Here are 11 crystals of space group C2 that contain sulfur. The columns show mean nearest-neighbour distance and density. These are calculated values. The method is rev-vdW-DF2, and the program is VASP 6.6.1. The mean atomic mass is known from the formula alone. The calculations do not produce it.

| crystal | mean atomic mass (u) | mean nearest-neighbour distance (Å) | density (g/cm³) |
|---|---|---|---|
| TiZnAs2S8 | 43 | 2.2284 | 3.220 |
| FeNiP2S6 | 37 | 2.1237 | 3.320 |
| MnH4SCl2O | 20 | 1.5341 | 2.220 |
| CrCuP2S6 | 37 | 2.1322 | 3.261 |
| MnFeP2S6 | 37 | 2.1402 | 3.193 |
| MnNiSb2S6 | 55 | 2.3653 | 4.479 |
| MnCrP2S6 | 36 | 2.1511 | 3.178 |
| MnNiP2S6 | 37 | 2.1352 | 3.220 |
| Se2S | 63 | 2.2849 | 4.297 |
| MnNiAs2S6 | 46 | 2.3082 | 4.059 |
| TiNiP2S6 | 36 | 2.1107 | 3.146 |

Compare the mean atomic mass with the mean nearest-neighbour distance. Crystals with a higher mean atomic mass mostly have a larger mean nearest-neighbour distance too. This is a tendency, not a rule. Not every pair fits. FeNiP2S6 has the higher mean atomic mass, 37 u compared with 36 u for MnCrP2S6. Its mean nearest-neighbour distance, 2.1237 Å, is smaller than the 2.1511 Å of MnCrP2S6. Among these crystals, MnNiSb2S6 has the largest mean nearest-neighbour distance. MnH4SCl2O has the smallest one.